**Crystals that contain bismuth: minimum direct gap, formation energy and volume per atom**

The table lists the minimum direct gap, formation energy and volume per atom of 16 crystals that contain bismuth, calculated with PBEsol in VASP.

```
crystal	minimum direct gap (eV)	formation energy (eV/atom)	volume per atom (Å³)
BiAsS4 (I4_1/a)	0.48	-0.02	22.4
Ge2Bi2S5 (Cm)	0.52	-0.30	24.0
Cs4NiPdBi4 (C2/m)	0.28	-0.32	38.6
Al2Ga2Bi2Se9 (Pbam)	0.48	-0.45	26.8
LaNiBi (half-Heusler)	0.81	-0.71	24.2
RbBiS2 (R-3m)	1.68	-0.81	28.0
Li2Co3BiO8 (R-3m)	0.75	-1.38	10.4
ZnSnBi2O6 (R3)	3.23	-1.45	13.4
K2BiSbO4 (C2)	1.62	-1.52	18.6
KSn2BiO6 (P4/mmm)	2.53	-1.58	13.3
AlBiO3 (R-3c)	2.66	-2.19	10.7
AlBiO3 (Imma)	1.73	-2.20	10.7
KLaNbBiO6 (F-43m)	0.62	-2.29	15.1
Ba2ScBiO6 (R-3)	1.89	-2.56	14.6
Ca2TaBiO6 (C2/m)	2.45	-2.63	13.8
ScAl2BiO6 (R32)	2.48	-2.71	10.1
```

Of all entries, Cs4NiPdBi4 has the largest volume per atom (38.6 Å³) and ScAl2BiO6 the smallest (10.1 Å³). The formation energy and the volume per atom tend to rise together: a higher formation energy usually goes with a larger volume per atom. The tendency does not hold for Li2Co3BiO8 and KLaNbBiO6. Although the formation energy of Li2Co3BiO8, -1.38 eV/atom, is higher than that of KLaNbBiO6, -2.29 eV/atom, its volume per atom of 10.4 Å³ is smaller than the 15.1 Å³ of KLaNbBiO6. The mean volume per atom is 13.1 Å³ for the 10 crystals that contain oxygen and 27.3 Å³ for the others.